## Calculated distance to the site's neighbours and change in volume per atom of point defects in crystals that contain silver

For 8 point defects in crystals that contain silver, the table gives the distance to the site's neighbours and change in volume per atom. The calculations used PET-OMat-S as implemented in UPET.

| crystal | crystal structure | defect | mean distance to neighbours (Å) | change in volume (%) |
|---|---|---|---|---|
| Al3Ag | C2/m | Ge-doped, cell of 36 atoms | 2.91 | 0.4 |
| Co2Ag | CdI2 type | 5.56% Au | 2.74 | 2.3 |
| Na2AgBi3S6 | C2/m | Zn-doped, cell of 24 atoms | 2.66 | -3.0 |
| VAg3O4 | C2/c | Cl-doped, cell of 32 atoms | 2.29 | 3.7 |
| Ag2O3 | Fdd2 | Pd-doped, cell of 30 atoms | 1.99 | -0.8 |
| CuAgHgSiSe4 | I-4 | Cd-doped, cell of 32 atoms | 2.72 | -0.2 |
| Ag | fcc | 6.25% Pt | 2.90 | -1.3 |
| AgSnSe2 | R-3m | Cl-doped, cell of 28 atoms | 2.98 | 1.0 |

No clear relation between the distance to the site's neighbours and the change in volume per atom is apparent in these data. At 2.98 Å, the distance to the site's neighbours of Cl-doped AgSnSe2 is the largest in the set. The distance to the site's neighbours of Pd-doped Ag2O3 is the smallest, at 1.99 Å.